Below are 10 crystals that contain sulfur with their effective hole mass and electronic permittivity. The values come from r2SCAN calculations run in the unnamed code. The crystal structures were relaxed beforehand with PBEsol.

| crystal | hole mass (mₑ) | electronic relative permittivity |
|---|---|---|
| Li2CdGeS4 (Pmn2_1) | 0.84 | 4.595 |
| Li4Cd2GeSnS8 (Pm) | 0.82 | 4.621 |
| Li2CdSnS4 (Pmn2_1) | 0.69 | 4.638 |
| TaCu3S4 (P-43m) | 0.79 | 5.998 |
| NbCu3S4 (P-43m) | 0.78 | 6.314 |
| VCu3S4 (P-43m) | 0.72 | 7.034 |
| AlGa2InS6 (R3) | 0.62 | 8.100 |
| GaInS3 (R-3) | 0.64 | 8.492 |
| InBiS3 (R3c) | 0.80 | 9.541 |
| Sb4SeS5 (P2_1/m) | 1.04 | 13.382 |

The effective hole mass is largest for Sb4SeS5, at 1.04 mₑ, and smallest for AlGa2InS6, at 0.62 mₑ. Between the electronic permittivity and the effective hole mass, this table shows no clear connection. Splitting the table helps here. The 3 crystals that contain indium have a mean effective hole mass of 0.69 mₑ, the others one of 0.81 mₑ. Such calculations leave open whether every one of these crystals can be made. Some of them exist only on paper.